# Calculated band gaps of crystals of space group C2 that contain oxygen

Below are 7 crystals of space group C2 that contain oxygen with their band gaps, calculated with HSE06@PBE using GPAW. Before the calculations, each structure was relaxed with PBE. The mean atomic mass is not a calculated result. It follows from the formula.

```
crystal       mean atomic mass (u)  band gap (eV)
Si2SnCO8                      26.2          4.780
SiGeSn2O8                     38.8          4.365
Na4ZrCO6                      24.3          5.038
LiTaNbAgO6                    48.5          4.312
CsRbTl2Bi4O8                  99.4          3.196
SrHfAl6O12                    31.0          5.169
MgZn3Ge4O12                   35.1          4.201
```

Where the mean atomic mass is higher, the band gap is usually smaller. SiGeSn2O8 and MgZn3Ge4O12 go against this. SiGeSn2O8 has the higher mean atomic mass (38.8 u against 35.1 u), yet its band gap is larger (4.365 eV against 4.201 eV). Of all entries, SrHfAl6O12 has the largest band gap (5.169 eV) and CsRbTl2Bi4O8 the smallest band gap (3.196 eV).